# Mean nearest-neighbour distance, electron affinity and minimum direct gap of films that contain cadmium

Listed here are 9 films that contain cadmium together with their mean nearest-neighbour distance, electron affinity and minimum direct gap. The values were computed with PBEsol in VASP.

```json
[
  {"crystal": "ZnCdO2(010)", "crystal structure": "Pmc2_1", "film": "18.0 Å", "mean nearest-neighbour distance (Å)": 2.01, "electron affinity (eV)": 5.315, "minimum direct gap (eV)": 0.28},
  {"crystal": "MgCdSe2(110)", "crystal structure": "Pmn2_1", "film": "7.6 Å", "mean nearest-neighbour distance (Å)": 2.48, "electron affinity (eV)": 4.486, "minimum direct gap (eV)": 1.18},
  {"crystal": "ZnCdHgS3(11-20)", "crystal structure": "P3m1", "film": "4.0 Å", "mean nearest-neighbour distance (Å)": 2.35, "electron affinity (eV)": 3.977, "minimum direct gap (eV)": 1.93},
  {"crystal": "ZnCdSe2(11-20)", "crystal structure": "P3m1", "film": "6.2 Å", "mean nearest-neighbour distance (Å)": 2.45, "electron affinity (eV)": 3.923, "minimum direct gap (eV)": 1.94},
  {"crystal": "MgCd2Te2Se(11-20)", "crystal structure": "P3m1", "film": "8.9 Å", "mean nearest-neighbour distance (Å)": 2.66, "electron affinity (eV)": 3.805, "minimum direct gap (eV)": 1.74},
  {"crystal": "ZnCd4Te5(11-20)", "crystal structure": "R3m", "film": "9.1 Å", "mean nearest-neighbour distance (Å)": 2.72, "electron affinity (eV)": 3.799, "minimum direct gap (eV)": 1.49},
  {"crystal": "ZnCdTeSe(11-20)", "crystal structure": "P3m1", "film": "4.3 Å", "mean nearest-neighbour distance (Å)": 2.48, "electron affinity (eV)": 3.338, "minimum direct gap (eV)": 2.44},
  {"crystal": "CaCd2C3N6(010)", "crystal structure": "C2/m", "film": "5.3 Å", "mean nearest-neighbour distance (Å)": 1.48, "electron affinity (eV)": 2.816, "minimum direct gap (eV)": 2.61},
  {"crystal": "MgCd2C3N6(010)", "crystal structure": "C2/m", "film": "5.2 Å", "mean nearest-neighbour distance (Å)": 1.46, "electron affinity (eV)": 2.800, "minimum direct gap (eV)": 2.38}
]
```

- The largest minimum direct gap in the table is that of CaCd2C3N6(010), at 2.61 eV, and the smallest is that of ZnCdO2(010), at 0.28 eV.
- The data indicate that a smaller electron affinity is usually found alongside a larger minimum direct gap.
- Against the tendency, ZnCdHgS3(11-20) shows a larger minimum direct gap than ZnCd4Te5(11-20) (1.93 eV against 1.49 eV) together with a larger electron affinity (3.977 eV against 3.799 eV).